Crystals that contain selenium and their density and maximum zone-centre phonon frequency without LO shift

Below you'll find density and maximum zone-centre phonon frequency without LO shift for 9 crystals that contain selenium. These are calculated values. I used SIESTA with vdW-DF-cx. The mean atomic mass isn't a calculated result. It follows from the formula.

| crystal | structure | density (g/cm³) | mean atomic mass (u) | max. phonon at Γ, no LO shift (cm⁻¹) |
|---|---|---|---|---|
| ZnSnSe2 | P4mm | 5.672 | 85.5 | 205.20 |
| InSe | C2/m | 6.141 | 96.9 | 209.84 |
| MgZnTeSe | R3m | 4.452 | 74.1 | 279.38 |
| MgHgTeSe | R3m | 5.672 | 107.9 | 289.44 |
| GaSe | R3m | 4.894 | 74.3 | 304.32 |
| MgCdSeS | P3m1 | 3.988 | 61.9 | 321.75 |
| MgCd2SeS2 | P3m1 | 4.184 | 65.4 | 353.09 |
| MgZn4Se2S3 | R3m | 4.064 | 54.0 | 364.98 |
| AlAgSeS | I2_12_12_1 | 4.457 | 61.5 | 430.59 |

Crystals with a higher maximum zone-centre phonon frequency without LO shift mostly have a lower mean atomic mass. It's a tendency, not a rule. Compare MgHgTeSe with ZnSnSe2. MgHgTeSe has a higher maximum zone-centre phonon frequency without LO shift (289.44 cm⁻¹ against 205.20 cm⁻¹). Its mean atomic mass, though, is higher: 107.9 u against 85.5 u. I split the table. The 4 crystals that contain sulfur average 367.60 cm⁻¹ in maximum zone-centre phonon frequency without LO shift. The remaining ones average 257.64 cm⁻¹. The maximum zone-centre phonon frequency without LO shift ranges from 205.20 cm⁻¹ for ZnSnSe2 to 430.59 cm⁻¹ for AlAgSeS.